## Summary of calculated volume per atom, effective hole mass and density in crystals of two elements

This table covers 8 crystals of two elements. The volume per atom, effective hole mass and density shown for each were computed with PBE, and the runs were done in CP2K.

```
crystal           volume per atom (Å³)  hole mass (mₑ)  density (g/cm³)
BiF3 (Fm-3m)                    12.298           2.218              9.0
Ga2O3 (R-3c)                    10.183           1.413              6.1
Zr3N4 (I-43d)                   16.134           1.242              4.8
Si3N4 (P6_3/m)                  10.631           1.008              3.1
HfO2 (fluorite)                 10.777           0.739             10.8
CaSe (rock salt)                26.472           0.394              3.7
Si11Sn (Cm)                     21.543           0.214              2.7
PbSe (rock salt)                30.380           0.111              7.8
```

Crystals with a larger volume per atom mostly have a smaller effective hole mass, though the trend is not strict. One exception is BiF3, with a volume per atom of 12.298 Å³ and an effective hole mass of 2.218 mₑ, compared with Si3N4, with a volume per atom of 10.631 Å³ and an effective hole mass of 1.008 mₑ. Its volume per atom is larger, but its effective hole mass is larger. The effective hole mass is largest for BiF3, with 2.218 mₑ, and smallest for PbSe, with 0.111 mₑ.